VASP was used with r2SCAN to calculate band gaps. The calculations cover 14 crystals of three elements. The table below gives the results. The mean atomic mass is not a calculated result. It follows directly from the chemical formula.

```
crystal                    mean atomic mass (u)  band gap (eV)
LiTlSe2 (P-4m2)                              92            0.7
K2IF (R-3m)                                  56            3.6
NaCaI3 (cubic perovskite)                    89            3.1
Si5CN8 (Pm)                                  19            2.3
YSi2C2 (P4/mbm)                              34            0.0
CrAuI2 (R-3m)                               126            0.0
Mg3MoN4 (Pmn2_1)                             28            3.5
ZrCo3B2 (P6/mmm)                             48            0.0
Ga2SbP (P3m1)                                73            0.0
Ca3AsP (Pm-3m)                               45            0.7
Be2TeO (R3m)                                 40            0.0
ScSbTe (I4/mmm)                              98            0.1
Ga4AsP3 (Amm2)                               56            1.7
CdSiN2 (P-4m2)                               42            1.5
```

Of the crystals in the table, 3 contain nitrogen. Their mean band gap is 2.4 eV. For the rest the mean is 0.9 eV. Knowing the band gap of a crystal in this table says little about its mean atomic mass.